We report the mean nearest-neighbour distance and minimum direct gap of 7 sheets that contain sulfur. All values were obtained from PBE+rVV10L calculations performed with VASP.

```
crystal           form  mean nearest-neighbour distance (Å)  minimum direct gap (eV)
MoS2          5 layers                                 2.41                     1.68
ZrTiPtS6  single layer                                 2.44                     1.18
TiS2      single layer                                 2.44                     1.03
ZrTiSnS6  single layer                                 2.48                     0.89
InS       single layer                                 2.54                     1.89
SnSeS     single layer                                 2.65                     1.36
Sn2SeS    single layer                                 2.68                     1.02
```

Among the crystals considered, InS has the largest minimum direct gap (1.89 eV), while ZrTiSnS6 has the smallest (0.89 eV). Within this table, no clear relation between the mean nearest-neighbour distance and the minimum direct gap is apparent. Crystals that contain titanium, 3 in number, show a mean minimum direct gap of 1.03 eV, whereas the others show a mean of 1.49 eV.